For 8 point defects in crystals that contain silicon, the defect formation energy and density of states near the Fermi level were computed with PBEsol using VASP, and the results are collected in the following table.

```
crystal   crystal structure                                                      defect  defect formation energy (eV)  DOS within 0.4 eV of the Fermi level (states/eV per atom)
WSiGe                  I4mm                         Si-on-Ge antisite, cell of 27 atoms                          -0.7                                                        0.2
Ni3IrSi4                 Pm           Ir-on-Ni antisite (site 3 of 3), cell of 32 atoms                          -0.4                                                        0.3
Ti2WSi6                C222                          Ti-on-W antisite, cell of 36 atoms                          -0.6                                                        0.3
WSiC2                  P3m1            Si-on-W antisite (site 1 of 2), cell of 32 atoms                          -0.3                                                        0.3
Co3NiSi8              Pm-3m                         Ni-on-Si antisite, cell of 24 atoms                           1.3                                                        0.4
CoNiSi2              Pmc2_1  Si vacancy (next to 2 Co, 4 Ni and 2 Si), cell of 31 atoms                           3.3                                                        0.5
ThCr2Si2             I4/mmm                           Cr interstitial, cell of 26 atoms                           3.2                                                        0.8
UOs2Si2              I4/mmm                                Os vacancy, cell of 29 atoms                           1.8                                                        1.2
```

A broad positive relation between defect formation energy and density of states near the Fermi level is observed: a higher defect formation energy mostly goes with a higher density of states near the Fermi level. Compare the Si vacancy in CoNiSi2 and the Os vacancy in UOs2Si2: the defect formation energy is higher for the Si vacancy in CoNiSi2 (3.3 eV against 1.8 eV), whereas the density of states near the Fermi level of the Si vacancy in CoNiSi2 is lower (0.5 states/eV per atom against 1.2 states/eV per atom). This does not follow the tendency. The defect formation energies range from -0.7 eV for the Si-on-Ge antisite in WSiGe to 3.3 eV for the Si vacancy in CoNiSi2. The mean defect formation energy is -0.5 eV among the 3 crystals that contain tungsten and 1.8 eV among those that do not.

Only neutral defects are treated, and atoms added or removed are exchanged with the pure elements.